# Calculated volume per atom, minimum optical phonon frequency and maximum zone-centre phonon frequency without LO shift of crystals of space group P4/mmm that contain oxygen

The table lists the volume per atom, minimum optical phonon frequency and maximum zone-centre phonon frequency without LO shift of 10 crystals of space group P4/mmm that contain oxygen, calculated with PET-OMat-S in UPET.

| crystal | volume per atom (Å³) | min. optical phonon at Γ (cm⁻¹) | max. phonon at Γ, no LO shift (cm⁻¹) |
|---|---|---|---|
| Ca2TiRuO6 | 11.821 | -189.3 | 803.97 |
| ScTaPb2O6 | 13.773 | -143.7 | 733.29 |
| KLaCr2O6 | 11.676 | 97.3 | 512.29 |
| Sr2VAlO6 | 11.432 | -264.0 | 682.64 |
| Ca2ScSbO6 | 13.145 | -107.0 | 778.57 |
| TiAlBi2O6 | 11.766 | -128.7 | 645.40 |
| La2ScBiO6 | 15.555 | -226.5 | 651.26 |
| ScCd2AsO6 | 12.077 | -267.1 | 807.74 |
| Ba2Ca2HgPd3O8 | 16.571 | -103.4 | 614.44 |
| K2HfMoO6 | 13.389 | -270.7 | 729.13 |

The volume per atom ranges from 11.432 Å³ for Sr2VAlO6 to 16.571 Å³ for Ba2Ca2HgPd3O8. For these crystals, maximum zone-centre phonon frequency without LO shift and volume per atom vary largely independently of one another. Although their maximum zone-centre phonon frequency without LO shift is almost equal, at 645.40 cm⁻¹ for TiAlBi2O6 and 651.26 cm⁻¹ for La2ScBiO6, the two differ markedly in volume per atom: 11.766 Å³ against 15.555 Å³.

Where the table lists a phonon frequency below zero, the value should be read as imaginary. Such a frequency means the structure is unstable in this form.